### Crystals of space group Im-3m that contain tungsten: formation energy and volume per atom

For 10 crystals of space group Im-3m that contain tungsten, formation energy and volume per atom were calculated with PBE, using VASP. The table gives the results. Unlike the other columns, the mean atomic mass needs no calculation. The formula fixes it.

```
crystal,mean atomic mass (u),formation energy (eV/atom),volume per atom (Å³)
ReW3O12,58.1,-1.999,13.99
Ti5W3,98.9,0.070,16.22
Fe5W3,103.8,0.152,13.11
W3Mo5,128.9,-0.004,15.94
Ag5W3,136.4,1.050,16.95
TaAg4W3,145.5,1.042,16.94
CoW7,168.2,0.114,15.63
NbW7,172.5,-0.040,16.34
Ta5W3,182.0,-0.056,17.35
Au5W3,192.0,0.728,17.18
```

17.35 Å³ for Ta5W3 is the largest volume per atom listed. The smallest is 13.11 Å³, for Fe5W3. The table shows a tendency: a larger volume per atom goes mostly with a higher mean atomic mass.

Against the trend, Ti5W3 has a larger volume per atom than CoW7, 16.22 Å³ against 15.63 Å³, and a mean atomic mass that is lower, 98.9 u against 168.2 u. Nearly equal volume per atom (16.22 Å³ for Ti5W3, 16.34 Å³ for NbW7) comes here with clearly different mean atomic mass, 98.9 u against 172.5 u.